### Computed interlayer binding energy, layer spacing and mean nearest-neighbour distance of selected sheets that contain antimony

This table gives interlayer binding energy, layer spacing and mean nearest-neighbour distance for 13 sheets that contain antimony. None of these values are measured. They come from rev-vdW-DF2 calculations carried out in VASP.

| crystal | form | binding energy of the two layers (J/m²) | layer spacing (Å) | mean nearest-neighbour distance (Å) |
|---|---|---|---|---|
| BSb | parallel, Sb over Sb | 0.182 | 4.48 | 2.16 |
| GeSb2S4 | parallel, S over Sb | 0.296 | 12.97 | 2.66 |
| Ge2Sb2S5 | turned 180°, S over a deeper S | 0.304 | 15.53 | 2.69 |
| ScGe2SbSe5 | parallel, Se over Se | 0.203 | 16.71 | 2.76 |
| SnBiSbS4 | parallel, S over Sb | 0.274 | 12.86 | 2.78 |
| GeBiSbSe4 | turned 180°, Se over Se | 0.191 | 14.12 | 2.81 |
| Ge2BiSbSe5 | turned 180°, Se over a deeper Se | 0.315 | 16.32 | 2.82 |
| BiSbSe3 | turned 180°, Se over a deeper Se | 0.319 | 9.74 | 2.88 |
| GeSb2Te4 | turned 180°, Te over a deeper Te | 0.337 | 14.10 | 2.98 |
| GeBiSbTe4 | parallel, Te over Te | 0.193 | 15.10 | 3.00 |
| SnSb2Te4 | parallel, Te over a deeper Te | 0.357 | 13.87 | 3.08 |
| SnBiSbTe4 | parallel, Te over Sb | 0.301 | 14.32 | 3.10 |
| PbSb2Te4 | parallel, Te over Te | 0.183 | 15.09 | 3.10 |

ScGe2SbSe5 has the largest layer spacing in the table (16.71 Å), and BSb the smallest (4.48 Å). Knowing the mean nearest-neighbour distance of a crystal in this table tells you little about its layer spacing. Of the crystals in the table, 7 contain germanium. Their mean layer spacing is 14.98 Å, while the others average 11.73 Å.